Table of surface energy, ionisation energy, minimum direct gap and electron affinity for films that contain aluminium

The following 9 films that contain aluminium were calculated with PBE, using Quantum ESPRESSO. For each crystal the table shows the surface energy, ionisation energy, minimum direct gap and electron affinity.

| crystal | crystal structure | film | surface energy (J/m²) | ionisation energy (eV) | minimum direct gap (eV) | electron affinity (eV) |
|---|---|---|---|---|---|---|
| Sc4AlN5(110) | I4/mmm | 8.9 Å | 1.039 | 3.6 | 0.46 | 3.125 |
| AlIn2Cu3O6(010) | C2/m | 9.6 Å | 0.938 | 4.2 | 0.29 | 3.917 |
| GaAl3N4(11-20) | R-3m | 5.8 Å | 2.486 | 4.7 | 0.28 | 4.396 |
| InAlSb2(11-20) | R3m | 9.1 Å | 0.407 | 4.8 | 1.01 | 3.890 |
| AlGa2InAs4(11-20) | R3m | 6.2 Å | 0.564 | 5.1 | 0.67 | 4.663 |
| Al2InN3(110) | Cmc2_1 | 9.8 Å | 1.779 | 5.4 | 1.57 | 3.807 |
| GaAlN2(11-20) | R3m | 7.9 Å | 1.953 | 5.6 | 1.81 | 3.781 |
| AlP(110) | zinc blende | 17.5 Å | 0.903 | 5.7 | 1.56 | 4.530 |
| VAlO4(100) | I-4m2 | 7.4 Å | 0.066 | 8.0 | 1.44 | 6.635 |

The minimum direct gap is largest for GaAlN2(11-20) (1.81 eV) and smallest for GaAl3N4(11-20) (0.28 eV). Crystals with a larger minimum direct gap mostly have a higher ionisation energy as well, though this is a tendency and not a strict rule. The trend does not hold for Sc4AlN5(110) and GaAl3N4(11-20). The minimum direct gap is 0.46 eV for Sc4AlN5(110) and 0.28 eV for GaAl3N4(11-20), while the ionisation energy is 3.6 eV and 4.7 eV respectively, so the ionisation energy of Sc4AlN5(110) is lower. Al2InN3(110) is a further exception. Its minimum direct gap is larger than that of VAlO4(100) (1.57 eV against 1.44 eV), yet its ionisation energy is lower than that of VAlO4(100) (5.4 eV against 8.0 eV).